For 13 crystals that contain bromine, the table gives the density, band gap and mean nearest-neighbour distance. The values come from calculations with PBE+D3, carried out in GPAW 26.7.0. No calculation enters the mean atomic mass. It is derived from the formula of each crystal.

| crystal | density (g/cm³) | mean atomic mass (u) | band gap (eV) | mean nearest-neighbour distance (Å) |
|---|---|---|---|---|
| CdHgBr4 (P-4m2) | 5.200 | 105 | 1.804 | 2.6494 |
| CdIBr (P3m1) | 5.364 | 106 | 2.134 | 2.8893 |
| CsMgBr3 (P6_3/mmc) | 3.915 | 79 | 4.117 | 2.9207 |
| AgBr (zinc blende) | 5.222 | 94 | 1.058 | 2.6866 |
| LiBr (zinc blende) | 2.964 | 43 | 5.069 | 2.5093 |
| CsCdBr3 (P6_3/mmc) | 4.533 | 97 | 2.904 | 3.0206 |
| AuBr (P4_2/ncm) | 8.342 | 138 | 1.477 | 2.5013 |
| MgBr2 (R-3m) | 3.760 | 61 | 4.342 | 2.6857 |
| AuBr (zinc blende) | 7.866 | 138 | 0.000 | 2.6675 |
| CsBr (CsCl type) | 4.173 | 106 | 4.249 | 3.8031 |
| CsCaBr3 (P6_3/mmc) | 3.628 | 83 | 4.229 | 3.0938 |
| CsKBr2 (P4/mmm) | 3.635 | 83 | 3.856 | 3.6648 |
| CsGeBr3 (R3m) | 4.134 | 89 | 0.999 | 2.8709 |

Where the band gap is larger, the density is usually lower. One exception is CdIBr. Its band gap of 2.134 eV exceeds the 0.999 eV of CsGeBr3, but its density (5.364 g/cm³) is higher than that of CsGeBr3 (4.134 g/cm³). The tendency also fails for CsBr and CsKBr2. The band gap is larger for CsBr (4.249 eV) than for CsKBr2 (3.856 eV). The density, by contrast, is higher for CsBr (4.173 g/cm³) than for CsKBr2 (3.635 g/cm³). Of all crystals in the table, LiBr has the largest band gap, at 5.069 eV. The smallest band gap belongs to AuBr (zinc blende), at 0.000 eV. With PBE+D3, calculated band gaps usually fall below the measured values.